I run vdW-DF-C09 calculations in SIESTA 5.4.2 for 8 crystals of space group C2/c, and the table shows the resulting volume per atom and density. No calculation goes into the mean atomic mass. The formula fixes it.

| crystal | volume per atom (Å³) | density (g/cm³) | mean atomic mass (u) |
|---|---|---|---|
| TiGe2O6 | 12.86 | 4.15 | 32 |
| RuO4 | 14.01 | 3.91 | 33 |
| ZnMoO4 | 11.61 | 5.37 | 38 |
| Ni4B3 | 8.37 | 7.57 | 38 |
| Ge2SnO6 | 13.08 | 5.08 | 40 |
| AlInS2 | 22.56 | 3.79 | 51 |
| ScSbS2 | 23.43 | 4.09 | 58 |
| ScBiS2 | 24.27 | 5.44 | 80 |

I see a tendency for the mean atomic mass to be higher in crystals whose volume per atom is larger. Against this tendency, TiGe2O6 has a larger volume per atom than Ni4B3 (12.86 Å³ against 8.37 Å³) and yet a lower mean atomic mass (32 u against 38 u). The volume per atom ranges from 8.37 Å³ for Ni4B3 up to 24.27 Å³ for ScBiS2.